This table lists the minimum direct gap, ionisation energy and electron affinity of 7 films with (10-10) faces. All values were calculated with LDA in SIESTA 5.4.2. The crystal structures were relaxed beforehand with a different method, r2SCAN.

| crystal | crystal structure | film | minimum direct gap (eV) | ionisation energy (eV) | electron affinity (eV) |
|---|---|---|---|---|---|
| MgZn2Cd3O6(10-10) | P31m | 10.1 Å | 0.96 | 5.893 | 4.93 |
| YAuO2(10-10) | P6_3/mmc | 6.1 Å | 2.89 | 5.785 | 2.90 |
| Zn2CdHg3Se3S3(10-10) | P31m | 18.5 Å | 0.78 | 5.559 | 4.78 |
| InN(10-10) | wurtzite | 15.3 Å | 0.24 | 5.340 | 5.10 |
| MgPb3S4(10-10) | R-3m | 5.8 Å | 0.65 | 4.859 | 4.60 |
| GaSb(10-10) | wurtzite | 7.5 Å | 0.74 | 4.683 | 4.10 |
| SiGe(10-10) | wurtzite | 6.8 Å, H-capped | 1.09 | 4.624 | 3.56 |

The largest electron affinity belongs to InN(10-10) (5.10 eV). The smallest electron affinity belongs to YAuO2(10-10) (2.90 eV). Compare the minimum direct gap with the electron affinity. On the whole, a larger minimum direct gap comes with a smaller electron affinity. MgZn2Cd3O6(10-10) and MgPb3S4(10-10) break the pattern. MgZn2Cd3O6(10-10) has the larger minimum direct gap, at 0.96 eV against 0.65 eV. Its electron affinity, 4.93 eV, is larger than the 4.60 eV of MgPb3S4(10-10).